# Minimum direct gaps for crystals of two elements

Here are minimum direct gaps for 12 crystals of two elements. The calculations used B3LYP and were carried out in VASP. Geometries were taken from an r2SCAN relaxation done beforehand. The mean atomic mass follows directly from the formula of each crystal.

| crystal | minimum direct gap (eV) | mean atomic mass (u) |
|---|---|---|
| GeO2 (P6_222) | 5.5 | 34.9 |
| SiS2 (I-42d) | 4.8 | 30.7 |
| CdS (P6_3mc) | 2.5 | 72.2 |
| CO2 (P6_222) | 8.9 | 14.7 |
| MgS (P6_3mc) | 5.0 | 28.2 |
| Si2Sn3 (Cm) | 1.0 | 82.5 |
| AlN (wurtzite) | 6.2 | 20.5 |
| RuS2 (Pa-3) | 2.6 | 55.1 |
| MoN2 (P6_3/mmc) | 2.1 | 41.3 |
| Mg2Si (antifluorite) | 3.1 | 25.6 |
| TiO2 (P6_222) | 5.3 | 26.6 |
| SnO2 (P6_222) | 3.9 | 50.2 |

The mean atomic masses mostly run against the minimum direct gaps. A crystal with a larger minimum direct gap usually has a lower mean atomic mass. GeO2 and Mg2Si are one exception to this. The minimum direct gap of GeO2 is larger (5.5 eV against 3.1 eV). Its mean atomic mass is higher (34.9 u against 25.6 u). The mean minimum direct gap is 5.9 eV for the 4 crystals that contain oxygen. For the remaining crystals it is 3.4 eV.